Zinc-doped crystals that contain platinum and their density of states near the Fermi level, substitution energy, change in volume per atom and distance to the site's neighbours

The table below lists the density of states near the Fermi level, substitution energy, change in volume per atom and distance to the site's neighbours of 6 zinc-doped crystals that contain platinum, as calculated with HSE06 in the unnamed code.

| crystal | crystal structure | defect | DOS within 0.4 eV of the Fermi level (states/eV per atom) | substitution energy (eV) | change in volume (%) | mean distance to neighbours (Å) |
|---|---|---|---|---|---|---|
| Mg2TaPt3 | P4/mmm | Zn-doped, cell of 24 atoms | 0.333 | 0.347 | −0.75 | 2.783 |
| CoPtO2 | R-3m | Zn-doped, cell of 28 atoms | 0.091 | 0.914 | 1.57 | 2.009 |
| AlCuPt2 | P4/mmm | Zn-doped, cell of 32 atoms | 0.177 | 1.231 | 0.14 | 2.716 |
| AlPt2 | Pnma | Zn-doped, cell of 24 atoms | 0.278 | 1.477 | 0.07 | 2.690 |
| Pt2Si | I4/mmm | Zn-doped, cell of 24 atoms | 0.239 | 1.857 | 0.45 | 2.701 |
| Al2Pt | antifluorite | Zn-doped, cell of 24 atoms | 0.325 | 2.827 | 0.37 | 2.613 |

The density of states near the Fermi level ranges from 0.091 states/eV per atom for Zn-doped CoPtO2 to 0.333 states/eV per atom for Zn-doped Mg2TaPt3. On the whole, the crystals with the larger change in volume per atom are those with the lower density of states near the Fermi level. Zn-doped Pt2Si and Zn-doped AlCuPt2 form an exception: with change in volume per atom values of 0.45 % and 0.14 %, the density of states near the Fermi level of Zn-doped Pt2Si (0.239 states/eV per atom) is higher than that of Zn-doped AlCuPt2 (0.177 states/eV per atom). All defects considered are neutral. Their energies are given for atoms exchanged with the pure elements.